**Computed minimum direct gap, density and bulk modulus of crystals of two elements**

This table lists minimum direct gap, density and bulk modulus for 17 crystals of two elements. All values were calculated with rev-vdW-DF2 in VASP.

```json
[
  {"crystal": "BP", "structure": "zinc blende", "minimum direct gap (eV)": 3.45, "density (g/cm³)": 2.97, "bulk modulus (GPa)": 164.19},
  {"crystal": "Ge2O3", "structure": "Cmcm", "minimum direct gap (eV)": 2.42, "density (g/cm³)": 5.47, "bulk modulus (GPa)": 62.41},
  {"crystal": "AlSb", "structure": "wurtzite", "minimum direct gap (eV)": 0.97, "density (g/cm³)": 4.14, "bulk modulus (GPa)": 51.07},
  {"crystal": "HfS2", "structure": "CdI2 type", "minimum direct gap (eV)": 1.80, "density (g/cm³)": 6.12, "bulk modulus (GPa)": 38.74},
  {"crystal": "SnS2", "structure": "R-3m", "minimum direct gap (eV)": 1.04, "density (g/cm³)": 4.39, "bulk modulus (GPa)": 33.09},
  {"crystal": "GeSe", "structure": "R3m", "minimum direct gap (eV)": 0.44, "density (g/cm³)": 5.45, "bulk modulus (GPa)": 42.16},
  {"crystal": "TlI", "structure": "Cmcm", "minimum direct gap (eV)": 2.00, "density (g/cm³)": 7.06, "bulk modulus (GPa)": 16.46},
  {"crystal": "GaP", "structure": "P6_3/mmc", "minimum direct gap (eV)": 0.85, "density (g/cm³)": 3.38, "bulk modulus (GPa)": 38.62},
  {"crystal": "PbO", "structure": "Pmn2_1", "minimum direct gap (eV)": 1.83, "density (g/cm³)": 9.72, "bulk modulus (GPa)": 24.15},
  {"crystal": "BP", "structure": "R3m", "minimum direct gap (eV)": 0.88, "density (g/cm³)": 2.18, "bulk modulus (GPa)": 68.87},
  {"crystal": "HgS", "structure": "P3_221", "minimum direct gap (eV)": 1.18, "density (g/cm³)": 8.00, "bulk modulus (GPa)": 22.79},
  {"crystal": "SnSe", "structure": "Cmcm", "minimum direct gap (eV)": 0.31, "density (g/cm³)": 6.13, "bulk modulus (GPa)": 35.96},
  {"crystal": "SnO", "structure": "Pmn2_1", "minimum direct gap (eV)": 2.07, "density (g/cm³)": 5.88, "bulk modulus (GPa)": 19.48},
  {"crystal": "ZrS2", "structure": "P6_3mc", "minimum direct gap (eV)": 1.48, "density (g/cm³)": 3.79, "bulk modulus (GPa)": 36.61},
  {"crystal": "BN", "structure": "wurtzite", "minimum direct gap (eV)": 8.28, "density (g/cm³)": 3.47, "bulk modulus (GPa)": 378.22},
  {"crystal": "BP", "structure": "wurtzite", "minimum direct gap (eV)": 2.79, "density (g/cm³)": 2.97, "bulk modulus (GPa)": 164.58},
  {"crystal": "AlSe", "structure": "R3m", "minimum direct gap (eV)": 1.89, "density (g/cm³)": 3.51, "bulk modulus (GPa)": 29.97}
]
```

The bulk modulus ranges from 16.46 GPa for TlI to 378.22 GPa for BN. Crystals with a higher bulk modulus mostly have a lower density. Compare Ge2O3 with AlSe. The bulk modulus of Ge2O3, 62.41 GPa, is higher than the 29.97 GPa of AlSe. The density of Ge2O3, 5.47 g/cm³, is higher than the 3.51 g/cm³ of AlSe. This goes against the tendency. The 4 crystals that contain boron have a mean bulk modulus of 193.97 GPa. The others have a mean of 34.73 GPa.